### Densities of states near the Fermi level of crystals of two elements

We calculate the densities of states near the Fermi level of 11 crystals of two elements with PW91 in FLEUR and collect the values in the table below. Before these calculations, PBEsol relaxes the crystal structures. We obtain the mean atomic mass from the formula, not from the calculations.

```
crystal             mean atomic mass (u)  DOS within 0.2 eV of the Fermi level (states/eV per atom)
ZnPt3 (Cu3Au type)                 162.7                                                      0.849
PtRh (P4/mmm)                      149.0                                                      1.721
YPt (Pnma)                         142.0                                                      0.567
NaSb (P4/mmm)                       72.4                                                      0.306
Ti3Sn (P6_3/mmc)                    65.6                                                      1.033
MoP (WC type)                       63.5                                                      0.385
CoCu5 (R-3m)                        62.8                                                      0.965
CrP (Pnma)                          41.5                                                      0.813
NiSi2 (fluorite)                    38.3                                                      0.295
ScP (rock salt)                     38.0                                                      0.128
CaSi2 (I4_1/amd)                    32.1                                                      0.262
```

PtRh has the highest density of states near the Fermi level in the table, 1.721 states/eV per atom, and ScP the lowest, 0.128 states/eV per atom. The table shows a tendency for the mean atomic mass to increase with the density of states near the Fermi level. CoCu5 and YPt go against this tendency: CoCu5 has the higher density of states near the Fermi level (0.965 states/eV per atom against 0.567 states/eV per atom), yet its mean atomic mass is lower (62.8 u against 142.0 u). CrP and NaSb form one more exception. CrP has the higher density of states near the Fermi level, 0.813 states/eV per atom against 0.306 states/eV per atom, but the mean atomic mass of CrP, at 41.5 u, is lower than the 72.4 u we find for NaSb. Averaged over the 3 crystals that contain platinum, the density of states near the Fermi level is 1.046 states/eV per atom. The remaining crystals average 0.523 states/eV per atom.